The entries in the table are the Young's modulus and volume per atom of 12 crystals that contain aluminium, computed with PET-OMAD-S in UPET.

| crystal | structure | Young's modulus (GPa) | volume per atom (Å³) |
|---|---|---|---|
| Sc2Al3GaN6 | P-1 | 385.9 | 9.55 |
| TiAlC2 | R-3m | 277.5 | 9.77 |
| Al2GaInN4 | P-42m | 224.0 | 11.85 |
| Al2GaIn3N6 | P31m | 180.1 | 13.09 |
| Y6ScAlN8 | C2/m | 272.8 | 13.17 |
| AlRu2Ge | P4/mmm | 256.8 | 13.17 |
| Ta2Al5Pt | P4/mmm | 182.1 | 15.76 |
| Al2Au | antifluorite | 97.3 | 18.04 |
| AlBAs2 | P-4m2 | 132.1 | 18.04 |
| MgAl2Se2S2 | I4_1md | 63.9 | 20.29 |
| Al2CdTe4 | P-42m | 39.7 | 31.67 |
| AlIn4Sb5 | Imm2 | 53.5 | 33.39 |

If the crystals are compared in pairs, the one with the higher Young's modulus mostly has the smaller volume per atom. The trend does not hold for Y6ScAlN8 and Al2GaInN4. With 272.8 GPa, Y6ScAlN8 has the higher Young's modulus (against 224.0 GPa for Al2GaInN4), but its volume per atom is larger: 13.17 Å³ against 11.85 Å³. If we separate the 4 crystals that contain nitrogen from the others, their mean Young's modulus is 265.7 GPa against 137.9 GPa.

Not all of these crystals are necessarily possible to make, and calculations like these do not settle the matter. Some of them exist only on paper.